Effective hole mass and volume per atom for a set of crystals that contain tellurium

The table lists the effective hole mass and volume per atom of 9 crystals that contain tellurium. All values were calculated with PBEsol in VASP.

| crystal | hole mass (mₑ) | volume per atom (Å³) |
|---|---|---|
| Cd2PbTe3 (P3m1) | 0.5 | 37.8 |
| Mg5Te4S (R3m) | 0.5 | 31.0 |
| Sc4Te3Se3 (C2) | 0.4 | 25.3 |
| MgMnTe2 (P3m1) | 0.3 | 32.0 |
| MgZn3Te2Se2 (C2) | 0.3 | 26.1 |
| BeCd4Te5 (R3m) | 0.2 | 31.8 |
| Cd5TeSe2S2 (I-4m2) | 0.2 | 27.9 |
| ZnCd3TeSe3 (Amm2) | 0.1 | 28.1 |
| Cd4HgTe5 (I-4) | 0.1 | 34.3 |

The volume per atom is largest for Cd2PbTe3, with 37.8 Å³. It is smallest for Sc4Te3Se3, with 25.3 Å³. No clear link between volume per atom and effective hole mass appears here. Averaged over the 4 crystals that contain selenium, the volume per atom is 26.9 Å³. Averaged over all others, it is 33.4 Å³.